Crystals that contain hafnium: minimum direct gaps

We ran PBEsol calculations in FLEUR MaX-R8.1 on 13 crystals that contain hafnium, and what you see in the table are the resulting minimum direct gaps. Keep in mind that the mean atomic mass comes from the formula, not from the calculations.

```
crystal              mean atomic mass (u)  minimum direct gap (eV)
MgSc2HfO6 (R3)                       38.9                      4.6
BaHf2PbO6 (P4/mmm)                   79.8                      3.5
Ba2ZrHfO6 (Fm-3m)                    64.0                      3.3
BaHfAl2O6 (R32)                      46.6                      3.2
Ca2HfSnO6 (P4/mmm)                   47.3                      3.1
Sr2HfSnO6 (P4/mmm)                   56.8                      3.0
Zr2HfTiO8 (C2/m)                     44.7                      2.5
RbHf2AlO6 (P4/mmm)                   56.5                      2.4
HfTi3O8 (C222)                       37.5                      2.3
RbHf2InO6 (P4/mmm)                   65.3                      1.5
Hf4CoIr3Sb4 (P-43m)                 153.0                      1.2
Zr2HfGeO8 (P-4m2)                    46.8                      1.1
HfSn2O6 (I4/mmm)                     56.9                      1.0
```

So here the minimum direct gap doesn't follow the mean atomic mass in any obvious way. For minimum direct gap, the two ends are MgSc2HfO6 at 4.6 eV and HfSn2O6 at 1.0 eV. So two crystals can match in mean atomic mass and still differ in minimum direct gap: BaHfAl2O6 and Zr2HfGeO8 have 46.6 u and 46.8 u, but 3.2 eV and 1.1 eV.